Calculations with HSE06@PBE, run in GPAW 26.7.0, supply the electron affinity and band gap of the 14 films with (100) faces in the table. A prior relaxation with PBE supplies the crystal structures for these calculations.

```
crystal          crystal structure             film  electron affinity (eV)  band gap (eV)
Te5Se(100)                      P2           17.4 Å                   4.497           0.75
Al2GaAs3(100)                 Imm2            6.1 Å                   4.696           0.96
MgBe2Pb2S5(100)               C2/m           19.3 Å                   4.756           1.02
In3AsP2(100)                 I-4m2            6.4 Å                   4.271           1.18
Al3AsP2(100)                 I-4m2            7.9 Å                   4.005           2.01
GaPSe4(100)                    I-4            9.0 Å                   4.342           2.10
Si5Ge(100)                   I-4m2  5.9 Å, H-capped                   3.009           2.20
ZnSnO3(100)                   C2/m            6.3 Å                   5.410           2.21
GaIn2P3(100)                 I-4m2            4.1 Å                   3.562           2.24
Zn2CdSeS2(100)                Imm2            6.0 Å                   3.679           2.84
ZrO2(100)                 P4_2/nmc            5.4 Å                   1.615           4.50
MgNb2O6(100)               P-42_1m            9.5 Å                   3.908           5.03
LaAlO3(100)                 I4/mcm            8.1 Å                   1.737           5.53
KClO3(100)                    Pnma            6.9 Å                   0.777           6.93
```

The table shows a tendency for the electron affinity to decrease as the band gap increases. ZnSnO3(100) and In3AsP2(100) run against this trend: ZnSnO3(100) has the larger band gap (2.21 eV against 1.18 eV), yet its electron affinity is larger, 5.410 eV against 4.271 eV. The comparison of MgNb2O6(100) with Si5Ge(100) gives a further counterexample. Here MgNb2O6(100) has the larger band gap (5.03 eV against 2.20 eV), and its electron affinity nonetheless is larger (3.908 eV against 3.009 eV). The band gap hardly separates Si5Ge(100) from ZnSnO3(100), at 2.20 eV and 2.21 eV, while the electron affinity does, at 3.009 eV and 5.410 eV. KClO3(100) has the largest band gap in the table, 6.93 eV, and Te5Se(100) the smallest, 0.75 eV.